For 13 crystals that contain gallium, the volume per atom, effective hole mass and band gap were calculated with LDA, using CP2K 2026.2, and the results are collected in the table.

| crystal | volume per atom (Å³) | hole mass (mₑ) | band gap (eV) |
|---|---|---|---|
| LaAlGa2O6 (R3) | 10.61 | 2.027 | 3.07 |
| GaAg2BS4 (I-4) | 17.85 | 0.719 | 1.52 |
| Al2GaN3 (Immm) | 8.47 | 0.686 | 2.54 |
| GaAg2BSe3S (P1) | 19.96 | 0.683 | 1.04 |
| Sc2AlGaS6 (R3) | 18.68 | 0.394 | 1.36 |
| Sc2Al2GaSb5 (Imm2) | 30.19 | 0.350 | 0.72 |
| AgGaS2 (I-42d) | 20.47 | 0.305 | 0.81 |
| AlGa4P5 (I-4m2) | 19.78 | 0.227 | 1.41 |
| AlGa3In2P6 (C2) | 21.36 | 0.204 | 1.45 |
| AlGaIn2P4 (Pm) | 22.31 | 0.200 | 0.90 |
| GaIn4BP6 (Cm) | 21.41 | 0.130 | 0.42 |
| Ga2In2AsP3 (Pmm2) | 22.83 | 0.107 | 0.49 |
| Ga2InAs2P (I-4m2) | 23.02 | 0.063 | 0.32 |

The largest effective hole mass in this set belongs to LaAlGa2O6 (2.027 mₑ) and the smallest to Ga2InAs2P (0.063 mₑ). Crystals with a larger band gap tend to have a larger effective hole mass as well. AlGa3In2P6 and GaAg2BSe3S go against this tendency: AlGa3In2P6 has the larger band gap (1.45 eV against 1.04 eV), yet its effective hole mass is smaller, 0.204 mₑ against 0.683 mₑ.